**Table of densities of states at the Fermi level, crystals of two elements**

This table holds calculated densities of states at the Fermi level for 9 crystals of two elements. The calculations used PBEsol as implemented in Quantum ESPRESSO. The structures used here were first relaxed with PBE. Unlike the other columns, the mean atomic mass follows directly from the formula.

| crystal | structure | DOS at the Fermi level (states/eV per atom) | mean atomic mass (u) |
|---|---|---|---|
| Mg3Cd | P6_3/mmc | 0.393 | 46.33 |
| Nb2S5 | Cmmm | 0.635 | 49.44 |
| CaGa5 | F-43m | 0.595 | 64.78 |
| MnSe | NiAs type | 0.551 | 66.95 |
| Cu2Ru | antifluorite | 0.546 | 76.05 |
| CoAg | R-3m | 1.106 | 83.40 |
| MnTe | NiAs type | 0.632 | 91.27 |
| GeSn | R-3m | 0.182 | 95.67 |
| Ag2Ru | antifluorite | 0.449 | 105.60 |

Range of the density of states at the Fermi level: from 0.182 states/eV per atom for GeSn to 1.106 states/eV per atom for CoAg. No trend links the mean atomic mass to the density of states at the Fermi level among the listed crystals.